Crystals with the cubic perovskite structure that contain oxygen: bulk modulus and elastic constant C11

The table below lists the bulk modulus and elastic constant C11 of 8 crystals with the cubic perovskite structure that contain oxygen, as calculated with r2SCAN in the unnamed code.

| crystal | bulk modulus (GPa) | C11 (GPa) |
|---|---|---|
| TiGeO3 | 198.4 | 340.49 |
| HgReO3 | 238.8 | 367.43 |
| BaTiO3 | 180.8 | 315.18 |
| SrTiO3 | 189.2 | 352.26 |
| AlInO3 | 205.8 | 322.89 |
| CaTiO3 | 194.8 | 372.38 |
| CaNbO3 | 193.6 | 386.06 |
| NbPbO3 | 195.0 | 346.24 |

Within this set, the highest bulk modulus belongs to HgReO3 (238.8 GPa), while the lowest bulk modulus is found for BaTiO3 (180.8 GPa). Within this set of crystals, the bulk modulus does not appear to depend on the elastic constant C11 in any systematic way.